# The shear modulus, elastic constant C44, Debye temperature and formation energy of crystals of space group R-3m

The table below lists the calculated shear modulus, elastic constant C44, Debye temperature and formation energy of 8 crystals of space group R-3m. All values were obtained with PET-OMat-S in UPET.

\begin{tabular}{lrrrr}
\hline
crystal & shear modulus (GPa) & C44 (GPa) & elastic Debye temperature (K) & formation energy (eV/atom) \\
\hline
Ni6Pt & 94 & 80 & 425.8 & 0.0350 \\
Ta2NiRuSi2 & 50 & 62 & 300.8 & -0.1146 \\
Ge2SeS & 34 & 51 & 311.1 & -0.1995 \\
Al4CuRu & 31 & 28 & 343.2 & -0.2623 \\
Mg6Sb3As & 21 & 19 & 271.3 & -0.2913 \\
TiCrC2 & 165 & 184 & 858.0 & -0.3735 \\
Zr2BC & 98 & 131 & 551.7 & -0.6598 \\
ScAl2GaN4 & 147 & 129 & 852.8 & -1.0814 \\
\hline
\end{tabular}

As a rule, though not without exceptions, the elastic constant C44 rises with the shear modulus. The trend fails for ScAl2GaN4 against Zr2BC: ScAl2GaN4 leads in shear modulus (147 GPa against 98 GPa), but its elastic constant C44 is lower (129 GPa against 131 GPa). The spread in elastic constant C44 is bounded by Mg6Sb3As, at 19 GPa, and TiCrC2, at 184 GPa.